**Calculated volume per atom and density, crystals that contain phosphorus**

The table covers 12 crystals that contain phosphorus. Their volume per atom and density were not measured but calculated, using PET-OMat-S+D3(BJ) as implemented in UPET. Mean atomic masses were taken from the formulas, not from the calculations.

```
crystal             volume per atom (Å³)  density (g/cm³)  mean atomic mass (u)
AlGa2P3 (I-4m2)                     20.2            3.553                 43.23
Al3InSbAsP2 (Pm)                    24.2            3.897                 56.80
In3SbAsP (Cm)                       29.5            5.364                 95.35
AlB3As2P2 (Cm)                      14.5            3.883                 33.90
K4CdAsP (R3m)                       36.0            2.468                 53.53
In4SbAs2P (Pm)                      29.3            5.395                 95.23
GaIn2B3P3N3 (P31m)                  13.0            4.949                 38.89
Al2GaP3 (Cm)                        20.2            2.963                 36.10
In4SbAs2P (Aem2)                    29.3            5.395                 95.23
CsTlP2S6 (Imm2)                     26.9            3.654                 59.16
In2PN (Pmn2_1)                      20.1            5.681                 68.66
CuPN2 (I-42d)                        9.5            5.358                 30.63
```

In most pairs of crystals, the one with the larger volume per atom also had the higher mean atomic mass. An example that did not follow was K4CdAsP against In2PN. The volume per atom was 36.0 Å³ for K4CdAsP and 20.1 Å³ for In2PN, yet the mean atomic mass of K4CdAsP (53.53 u) was lower than that of In2PN (68.66 u). Of the crystals in the table, 3 contain nitrogen. Their mean volume per atom was 14.2 Å³, against 25.6 Å³ for the others. With almost equal volumes per atom, 20.2 Å³ for Al2GaP3 and 20.1 Å³ for In2PN, the two crystals still differed clearly in mean atomic mass: 36.10 u against 68.66 u. K4CdAsP came out with the largest volume per atom (36.0 Å³), while CuPN2 had the smallest (9.5 Å³).